### Calculated net spin moments per atom for crystals of four elements

Table of net spin moments per atom for 9 crystals of four elements. The calculations were done in the unnamed plane-wave code with HSE06. The structures used here were relaxed with PBE first. Mean atomic mass comes straight from the formula, not from the calculations.

| crystal | structure | net moment per atom (μB) | mean atomic mass (u) |
|---|---|---|---|
| Cr2AuRuO4 | C2/m | 1.050 | 58 |
| ErTlTeSe | R3m | 0.706 | 145 |
| ZnFeNiO4 | Imma | 0.000 | 35 |
| YTiAl2O6 | Imm2 | 0.100 | 29 |
| ZrCrMoN3 | P3m1 | 0.000 | 47 |
| Ba2TiRuO6 | Fm-3m | 0.200 | 52 |
| CrW4MoN6 | P1 | 0.280 | 81 |
| RbKDy2S4 | C2/m | 1.250 | 72 |
| TiRuPb2O6 | Pmm2 | 0.200 | 66 |

There is a general tendency for a higher mean atomic mass to come with a larger net spin moment per atom. Compare ErTlTeSe with RbKDy2S4: mean atomic mass is 145 u and 72 u, net spin moment per atom is 0.706 μB and 1.250 μB. So ErTlTeSe has the higher mean atomic mass but the smaller net spin moment per atom.